### Status of the minimum direct gap, volume per atom and isotopically pure lattice thermal conductivity at 300 K calculations for crystals of three elements

I have now computed minimum direct gap, volume per atom and isotopically pure lattice thermal conductivity at 300 K for 10 crystals of three elements with r2SCAN, running the unnamed code, and the results are collected in the following table.

| crystal | minimum direct gap (eV) | volume per atom (Å³) | lattice thermal conductivity at 300 K, single isotopes (W/(m K)) |
|---|---|---|---|
| Ga4In3As7 (R3m) | 0.18 | 25.2 | 16.21 |
| Mg5CdS6 (C2/m) | 2.67 | 18.1 | 4.66 |
| MgZn3Se4 (P3m1) | 2.05 | 23.6 | 13.55 |
| Cd5Se4S (R3m) | 1.05 | 28.1 | 7.08 |
| InAlN2 (Pmn2_1) | 1.48 | 12.7 | 66.34 |
| Al3InAs4 (Amm2) | 1.63 | 24.2 | 29.56 |
| Ga6Sb5P (Pmm2) | 0.30 | 27.2 | 18.06 |
| YTaO4 (P2/c) | 4.98 | 12.3 | 6.67 |
| Sr6TiO8 (Fm-3m) | 3.79 | 16.8 | 4.19 |
| ZnBeSe2 (Pmn2_1) | 2.91 | 19.8 | 19.12 |

- YTaO4 comes out with the largest minimum direct gap in the table, 4.98 eV, while the smallest minimum direct gap, 0.18 eV, belongs to Ga4In3As7.
- On the whole, a smaller minimum direct gap is mostly found in the crystals whose volume per atom is larger.
- The trend fails for ZnBeSe2 and InAlN2. ZnBeSe2 leads in volume per atom, 19.8 Å³ to 12.7 Å³, and yet its minimum direct gap of 2.91 eV is larger than the 1.48 eV of InAlN2.